The maximum zone-centre phonon frequency without LO shift, elastic constant C13, mean nearest-neighbour distance and elastic constant C11 of 9 crystals that contain chromium were determined by PET-OMat-S calculations in UPET 0.3.1 and are presented below.

```
crystal    structure  max. phonon at Γ, no LO shift (cm⁻¹)  C13 (GPa)  mean nearest-neighbour distance (Å)  C11 (GPa)
ZnCrSe2         P3m1                                 224.1      42.01                               2.4921      71.44
Cr3CoNiPd       P4mm                                 225.4     107.79                               2.4760     127.63
CrAgSe2         R-3m                                 233.6      49.13                               2.6548      97.37
ZnCr4Ga       P4/nmm                                 291.0      43.48                               2.4780     161.76
Cr3Ge2         P-6m2                                 326.6     −22.09                               2.3590     212.19
VCr4N5          R-3m                                 589.8     166.26                               2.0465     393.64
Cr2InBiO6         R3                                 606.3     105.75                               2.0838     258.90
CrWMoC2          R3m                                 620.0     219.61                               2.0604     407.24
Cr2BiPO6          R3                                 796.2      42.29                               1.8283     195.46
```

With some exceptions, the crystals with a larger mean nearest-neighbour distance show a lower maximum zone-centre phonon frequency without LO shift. This tendency is not without exceptions. Although CrAgSe2 has the larger mean nearest-neighbour distance (2.6548 Å against 2.4921 Å for ZnCrSe2), its maximum zone-centre phonon frequency without LO shift of 233.6 cm⁻¹ is higher than that of ZnCrSe2, 224.1 cm⁻¹. The mean nearest-neighbour distance ranges from 1.8283 Å for Cr2BiPO6 to 2.6548 Å for CrAgSe2.